The calculations used r2SCAN as implemented in GPAW 26.7.0. They were carried out for 11 point defects in crystals that contain caesium. The table gives the resulting maximum atomic spin moment and gap between filled and empty levels.

```
crystal    crystal structure                               defect  max. spin moment of an atom (μB)  gap between filled and empty levels (eV)
CsMnF3      cubic perovskite           Cu-doped, cell of 30 atoms                               4.5                                      0.00
Cs2BrCl               P4/mmm         Br vacancy, cell of 31 atoms                               0.0                                      0.72
CsRbKCrF6              F-43m  Cs-on-Rb antisite, cell of 40 atoms                               2.7                                      3.67
CsRbICl                 P4mm         Cl vacancy, cell of 31 atoms                               0.0                                      0.27
Cs2SnSe3                C2/m                               25% Sr                               0.2                                      0.26
Cs2NaYF6               Fm-3m           Zr-doped, cell of 40 atoms                               0.7                                      0.00
CsCaH3      cubic perovskite         Ca vacancy, cell of 39 atoms                               0.1                                      0.00
CsCdF3      cubic perovskite         Cd vacancy, cell of 39 atoms                               0.1                                      0.00
CsGaS2                  C2/c         Ga vacancy, cell of 31 atoms                               0.3                                      0.56
CsKHCl                  P4mm          H vacancy, cell of 31 atoms                               0.0                                      0.84
Cs3P2Cl9               P-3m1          P vacancy, cell of 27 atoms                               0.1                                      0.00
```

No clear tendency links the maximum atomic spin moment to the gap between filled and empty levels here.